We calculated the density, volume per atom and band gap of 15 crystals of space group Cc with r2SCAN in VASP 6.6.1, and the table summarizes the results.

| crystal | density (g/cm³) | volume per atom (Å³) | band gap (eV) |
|---|---|---|---|
| Ge3Sn | 5.921 | 23.60 | 0.00 |
| GeSn3 | 6.110 | 29.13 | 0.00 |
| Si3GeC2 | 3.775 | 13.26 | 0.43 |
| AlIn3As4 | 5.170 | 26.94 | 0.61 |
| In3AsP2 | 5.005 | 26.62 | 0.70 |
| NbCuO3 | 6.152 | 11.04 | 0.99 |
| CdSiAsP | 4.536 | 22.55 | 1.47 |
| Ga3AsP2 | 4.558 | 21.01 | 1.76 |
| AlAgSeS | 4.481 | 22.78 | 2.11 |
| Na4GeO3 | 2.930 | 15.06 | 2.26 |
| Mg2HfGeO6 | 5.197 | 12.65 | 3.85 |
| Si3Ge3N8 | 4.318 | 11.38 | 4.01 |
| TiSiO4 | 1.887 | 20.52 | 4.56 |
| Si5GeN8 | 3.594 | 10.73 | 4.85 |
| InP3O9 | 3.376 | 13.31 | 5.46 |

Crystals with a larger band gap mostly have a lower density, though this is a tendency and not a strict rule. Mg2HfGeO6 and Si3GeC2 go against this trend. Mg2HfGeO6 has the larger band gap of the two (3.85 eV against 0.43 eV), yet its density (5.197 g/cm³) is higher than that of Si3GeC2 (3.775 g/cm³). Of the crystals in the table, 5 contain silicon. Their mean density is 3.622 g/cm³, while the others average 4.890 g/cm³. The density is highest for NbCuO3 (6.152 g/cm³) and lowest for TiSiO4 (1.887 g/cm³).